Each row of the table is one of 10 crystals that contain sodium. The columns give the formation energy, minimum optical phonon frequency, density and mean nearest-neighbour distance. All entries were obtained with PBEsol in Quantum ESPRESSO.

| crystal | structure | formation energy (eV/atom) | min. optical phonon at Γ (cm⁻¹) | density (g/cm³) | mean nearest-neighbour distance (Å) |
|---|---|---|---|---|---|
| NaAuS | P6_3/mmc | −0.53 | 33.04 | 6.771 | 2.670 |
| NaGaS2 | I4/mcm | −0.95 | 79.97 | 3.323 | 2.486 |
| NaLaZr2O6 | P4/mmm | −3.23 | −88.74 | 5.320 | 2.207 |
| NaHfCuN2 | P-4m2 | −0.66 | 74.81 | 6.362 | 2.199 |
| NaLaTi2O6 | I-42m | −3.13 | −61.51 | 5.155 | 2.055 |
| NaLaMoO5 | P4/nmm | −2.51 | −73.96 | 4.462 | 2.043 |
| NaBrF2 | R-3m | −1.61 | −80.00 | 3.174 | 2.029 |
| NaGeNO | R3m | −0.22 | 50.19 | 2.976 | 1.859 |
| NaO3F | P2_13 | −0.45 | 66.10 | 2.460 | 1.781 |
| NaPF6 | Fm-3m | −2.77 | −30.50 | 2.287 | 1.712 |

Sorted by minimum optical phonon frequency, the table starts with NaLaZr2O6 at −88.74 cm⁻¹. It ends with NaGaS2 at 79.97 cm⁻¹. Where the formation energy is higher, the minimum optical phonon frequency is mostly higher too. NaGeNO does not fit this pattern when set beside NaGaS2. Its formation energy is higher, −0.22 eV/atom against −0.95 eV/atom. Its minimum optical phonon frequency is lower, 50.19 cm⁻¹ against 79.97 cm⁻¹. A further counterexample is NaBrF2 compared with NaLaTi2O6. The formation energy of NaBrF2 is −1.61 eV/atom. The formation energy of NaLaTi2O6 is −3.13 eV/atom. Even so, the minimum optical phonon frequency of NaBrF2 is lower: −80.00 cm⁻¹ for NaBrF2 against −61.51 cm⁻¹ for NaLaTi2O6. The 3 crystals that contain lanthanum have a mean minimum optical phonon frequency of −74.74 cm⁻¹. The others have a mean of 27.66 cm⁻¹. In the table, a minus sign marks a frequency as imaginary. Any imaginary frequency means the structure is not stable as given. These calculations do not show whether every crystal here can be made. Some of them exist only on paper.